Below you'll find band gaps of 9 crystals of space group Pmm2 that contain oxygen, as calculated with G0W0@PBE in VASP. Structures came from an earlier relaxation with PBEsol. Unlike the other columns, the mean atomic mass follows from the formula alone.

\begin{tabular}{lrr}
\hline
crystal & band gap (eV) & mean atomic mass (u) \\
\hline
WMoO6 & 0.869 & 47.0 \\
ZrHfSe2O2 & 1.622 & 76.6 \\
ZrHf2GeO8 & 2.358 & 54.1 \\
ZrHfSO3 & 2.908 & 58.3 \\
K2TaNbO6 & 3.111 & 44.8 \\
HfTi2SiO8 & 3.674 & 35.9 \\
BaTi2PbO6 & 3.710 & 53.6 \\
ZrHfTi2O8 & 3.738 & 41.1 \\
HfTi2GeO8 & 3.892 & 39.6 \\
\hline
\end{tabular}

Crystals with a higher mean atomic mass mostly have a smaller band gap, though not in every case. An exception shows up with ZrHfSO3, whose mean atomic mass of 58.3 u is higher than that of WMoO6 (47.0 u). Its band gap, 2.908 eV, is nonetheless larger than the 0.869 eV of WMoO6. Similar mean atomic mass doesn't guarantee similar band gap. For ZrHf2GeO8 and BaTi2PbO6, the mean atomic mass is 54.1 u and 53.6 u, while the band gap is 2.358 eV and 3.710 eV.